Calculations with r2SCAN+D3(BJ) in GPAW give the band gap, lattice parameter a and density shown here. The set holds 6 crystals with the fluorite structure. The calculations do not give the mean atomic mass. It follows directly from the formula.

\begin{tabular}{lrrrr}
\hline
crystal & mean atomic mass (u) & band gap (eV) & a (Å) & density (g/cm³) \\
\hline
BaF2 & 58.44 & 7.40 & 6.1814 & 4.9 \\
BaCl2 & 69.41 & 6.05 & 7.3082 & 3.5 \\
CuCl2 & 44.82 & 0.00 & 6.1015 & 3.9 \\
CaF2 & 26.02 & 8.06 & 5.4265 & 3.2 \\
SrF2 & 41.87 & 7.68 & 5.7610 & 4.4 \\
ZrSe2 & 83.06 & 0.00 & 6.5456 & 5.9 \\
\hline
\end{tabular}

Of all the crystals here, BaCl2 has the largest lattice parameter a. Its value is 7.3082 Å. The smallest lattice parameter a is that of CaF2, 5.4265 Å. Crystals with a higher mean atomic mass mostly have a larger lattice parameter a as well. The trend is not strict. Not every crystal fits. ZrSe2 has a higher mean atomic mass than BaCl2 (83.06 u against 69.41 u), but a smaller lattice parameter a (6.5456 Å against 7.3082 Å). Here is a group series: CaF2 5.4265 Å, SrF2 5.7610 Å, BaF2 6.1814 Å. The lattice parameter a increases from each crystal to the next.